Results for point defects in crystals that contain arsenic: maximum gap near the Fermi level and change in volume per atom

For 13 point defects in crystals that contain arsenic, the maximum gap near the Fermi level and change in volume per atom were calculated with r2SCAN, using VASP. The results are given in the table below.

| crystal | crystal structure | defect | max. gap near the Fermi level (eV) | change in volume (%) |
|---|---|---|---|---|
| Al4BSbAs4 | Cm | 12.5% Zn | 0.43 | −0.8 |
| Ga3AlAs4 | Cm | 25% Se | 0.51 | 3.0 |
| Al2In2As3P | Fmm2 | 25% Hg | 1.04 | −0.2 |
| AlGa2As3 | P3m1 | Zn-doped, cell of 36 atoms | 1.16 | −0.2 |
| K2Mg2SbAs | C2/c | Se-doped, cell of 24 atoms | 1.61 | 1.5 |
| Al5As3P2 | R3m | Se-doped, cell of 30 atoms | 1.61 | −0.3 |
| Ga2AsP | Cm | 25% S | 1.07 | 1.6 |
| Al4In2As3P3 | Cm | 16.7% Si | 1.33 | 0.7 |
| Al2In2Sb3As | Pmm2 | 12.5% Ti | 0.42 | −0.5 |
| Al6SbAs5 | P3m1 | Ti-doped, cell of 48 atoms | 0.41 | 0.5 |
| Rb2Al2As2O7 | Imm2 | 7.14% N | 2.17 | 1.2 |
| Al3In2As3P2 | R3m | Te-doped, cell of 30 atoms | 1.05 | 2.6 |
| Ca3AsCl3 | Pm-3m | S-doped, cell of 28 atoms | 2.34 | 0.0 |

The largest change in volume per atom in the table belongs to Ga3AlAs4 with 25% Se, at 3.0 %, and the smallest to Al4BSbAs4 with 12.5% Zn, at −0.8 %. In this set of crystals, the maximum gap near the Fermi level does not follow the change in volume per atom in any recognizable way.